This table contains calculated values of the volume per atom, elastic constant C44 and longitudinal speed of sound for 9 crystals that contain titanium. The calculations were made with SevenNet-0 in SevenNet 0.13.0.

| crystal | volume per atom (Å³) | C44 (GPa) | longitudinal speed of sound (km/s) |
|---|---|---|---|
| Gd3TiC (Pm-3m) | 25.101 | 23 | 3.8 |
| TiZnCu2Se4 (I-42m) | 22.730 | 20 | 3.9 |
| TiNbAlMo (F-43m) | 16.419 | 23 | 5.1 |
| Mg2ZrTiO6 (P4/mmm) | 12.818 | 37 | 8.3 |
| NaTi4BiO8 (R3m) | 12.354 | 12 | 5.4 |
| SrTi2SnO6 (Fm-3m) | 12.291 | 89 | 7.3 |
| CaLaTiAlO6 (F-43m) | 11.366 | 106 | 7.9 |
| Ti6C5N (P-3m1) | 10.095 | 174 | 9.8 |
| TiN (rock salt) | 9.617 | 95 | 9.6 |

A volume per atom of 25.101 Å³ is calculated for Gd3TiC, the largest value in the table. The smallest, 9.617 Å³, belongs to TiN. A tendency is seen for the volume per atom to be smaller in crystals whose longitudinal speed of sound is higher. This does not hold for Mg2ZrTiO6 and SrTi2SnO6. The longitudinal speed of sound of Mg2ZrTiO6 is higher, 8.3 km/s against 7.3 km/s, while its volume per atom is larger, 12.818 Å³ against 12.291 Å³.